### Calculated mean nearest-neighbour distances, crystals of two elements

I computed mean nearest-neighbour distances for 7 crystals of two elements with MEAM, using LAMMPS 22 Jul 2025. The results are in the table. The mean atomic mass is not a calculated result. It follows from the formula.

| crystal | structure | mean nearest-neighbour distance (Å) | mean atomic mass (u) |
|---|---|---|---|
| ZrAg | R-3m | 3.0553 | 100 |
| FePd3 | Cu3Au type | 2.7200 | 94 |
| Ti3Pt | Pm-3n | 2.6194 | 85 |
| TiCo3 | Cu3Au type | 2.5492 | 56 |
| Ni4W | I4/m | 2.5279 | 84 |
| CrFe3 | Fm-3m | 2.4836 | 55 |
| SiC | Cm | 1.7842 | 20 |

Of all entries, ZrAg has the largest mean nearest-neighbour distance (3.0553 Å) and SiC the smallest (1.7842 Å). Crystals with a larger mean nearest-neighbour distance mostly have a higher mean atomic mass too. TiCo3 and Ni4W go against this. TiCo3 has the larger mean nearest-neighbour distance (2.5492 Å against 2.5279 Å), yet its mean atomic mass is lower: 56 u against 84 u.